Crystals of space group R-3m: calculated density of states near the Fermi level and Fermi velocity

The density of states near the Fermi level and Fermi velocity of 17 crystals of space group R-3m are listed below. They were computed with VASP 6.6.1, using r2SCAN. The crystal structures had been relaxed with PBEsol before these calculations. The mean atomic mass is not a result of the calculations. It follows from the formula.

```
crystal  mean atomic mass (u)  DOS within 0.2 eV of the Fermi level (states/eV per atom)  mean Fermi velocity (×10⁵ m/s)
Fe2CoNi                 57.33                                                      0.864                            3.28
AgSn                   113.29                                                      0.305                           13.36
ZrWN2                   75.77                                                      0.443                            6.19
Ag2Sn                  111.48                                                      0.272                           11.71
In2PN                   68.66                                                      0.245                            7.09
ZrVN2                   42.55                                                      0.467                            4.53
ReW3                   184.43                                                      0.643                            6.95
CoIr                   125.58                                                      1.179                            4.18
GaAgTe2                108.20                                                      0.478                            7.03
Lu                     174.97                                                      1.443                            2.78
MnZnTe2                 93.88                                                      0.433                            5.33
LiTiO2                  21.70                                                      0.400                            3.82
InNi                    86.76                                                      0.466                            6.33
TiNbC2                  41.20                                                      0.299                            6.58
MgPdO2                  40.68                                                      1.286                            1.56
Zr2HC                   48.87                                                      0.474                            4.46
CoNi2Pt                 92.85                                                      1.051                            3.52
```

The Fermi velocity ranges from 1.56 ×10⁵ m/s for MgPdO2 to 13.36 ×10⁵ m/s for AgSn. Crystals with a higher Fermi velocity mostly have a lower density of states near the Fermi level. There are exceptions. ReW3 does not fit the pattern when set beside LiTiO2. Its Fermi velocity is higher (6.95 ×10⁵ m/s against 3.82 ×10⁵ m/s). Its density of states near the Fermi level is higher (0.643 states/eV per atom against 0.400 states/eV per atom). The Fermi velocity averages 10.70 ×10⁵ m/s over the 3 crystals that contain silver. Over the rest it averages 4.76 ×10⁵ m/s.